Using CP2K 2026.2 at the PBE level, the mean nearest-neighbour distance, density and Fermi velocity were worked out for 10 crystals of three elements, as the table shows. No calculation was needed for the mean atomic mass, which followed from each formula.

| crystal | structure | mean nearest-neighbour distance (Å) | mean atomic mass (u) | density (g/cm³) | mean Fermi velocity (×10⁵ m/s) |
|---|---|---|---|---|---|
| NbVP2 | Imm2 | 2.45 | 51.4 | 5.78 | 2.4 |
| ZrNbN2 | P3m1 | 2.05 | 53.0 | 6.16 | 2.6 |
| LiWO2 | R-3m | 2.09 | 55.7 | 10.10 | 7.0 |
| ZrTiCu | I4mm | 2.75 | 67.5 | 6.40 | 3.4 |
| TiNbMo2 | P2/m | 2.74 | 83.2 | 8.36 | 3.8 |
| TaSiGe2 | P3m1 | 2.46 | 88.6 | 6.26 | 2.5 |
| TaWC2 | Imm2 | 2.20 | 97.2 | 14.78 | 3.3 |
| GaAuSi | half-Heusler | 2.64 | 98.3 | 8.64 | 10.3 |
| TaW2Mo | P4/mmm | 2.77 | 161.1 | 16.33 | 7.8 |
| Hg2BiBr | R3m | 2.93 | 172.5 | 7.12 | 3.2 |

Crystals with a larger mean nearest-neighbour distance mostly had a higher mean atomic mass as well. A counterexample came from ZrTiCu and TaWC2: with 2.75 Å the mean nearest-neighbour distance of ZrTiCu was larger than the 2.20 Å of TaWC2, but its mean atomic mass of 67.5 u was lower than 97.2 u. The largest mean nearest-neighbour distance belonged to Hg2BiBr (2.93 Å), the smallest to ZrNbN2 (2.05 Å). The mean nearest-neighbour distance hardly separated ZrTiCu from TaW2Mo (2.75 Å against 2.77 Å). The mean atomic mass did, at 67.5 u against 161.1 u.